**Values of ionisation energy and minimum direct gap calculated for films with (100) faces that contain sulfur**

Calculations with LDA, carried out in GPAW, provided the ionisation energy and minimum direct gap of the 8 films with (100) faces that contain sulfur given in the table. All calculations were performed on structures previously relaxed with PBEsol.

```
crystal         crystal structure                     film  ionisation energy (eV)  minimum direct gap (eV)
Zn3Se2S(100)               Cmc2_1                    5.9 Å                   6.292                      2.4
Na2AgH3S3(100)                  –  11 Å, Ag at the surface                   5.927                      1.5
Na2LiH3S3(100)                  –  11 Å, Li at the surface                   5.912                      2.8
CuAgS(100)                   Cmcm                    3.9 Å                   5.628                      2.5
CdPbS2(100)                Pmn2_1                    7.7 Å                   5.479                      1.5
NaHS(100)                       –  11 Å, Na at the surface                   5.174                      2.8
Pb3Te2S(100)               I4/mmm                    4.5 Å                   4.849                      1.1
KNa2H3S3(100)                   –   11 Å, K at the surface                   4.048                      2.7
```

The minimum direct gap does not follow the ionisation energy in any clear way for these crystals. A similar ionisation energy does not imply a similar minimum direct gap, as the comparison of Na2AgH3S3(100) (5.927 eV, 1.5 eV) with Na2LiH3S3(100) (5.912 eV, 2.8 eV) shows.